Screening results: work function, surface energy and mean nearest-neighbour distance for films with (001) faces

This table brings together the work function, surface energy and mean nearest-neighbour distance of 8 films with (001) faces. The numbers come from calculations with r2SCAN in VASP.

```
crystal        crystal structure    film  work function (eV)  surface energy (J/m²)  mean nearest-neighbour distance (Å)
LiCoAs(001)               P4/nmm  18.2 Å                 2.9                   0.43                                2.438
PdAs2(001)                  Pa-3  12.0 Å                 5.1                   0.87                                2.438
Ni3Sn4(001)                 C2/m   5.0 Å                 4.4                   0.92                                2.536
Pd4Se(001)               P-42_1c  11.3 Å                 4.7                   1.27                                2.457
ThN(001)               rock salt   7.7 Å                 2.2                   1.31                                2.522
HfMo2Si6(001)               C222   6.5 Å                 4.1                   2.15                                2.522
OsSi(001)                  P2_13   9.6 Å                 4.9                   2.92                                2.370
Ti4VN5(001)                 Immm  22.2 Å                 3.0                   2.96                                2.071
```

The work function spans from 2.2 eV for ThN(001) up to 5.1 eV for PdAs2(001). Across this set, knowing the work function of a crystal says little about its mean nearest-neighbour distance.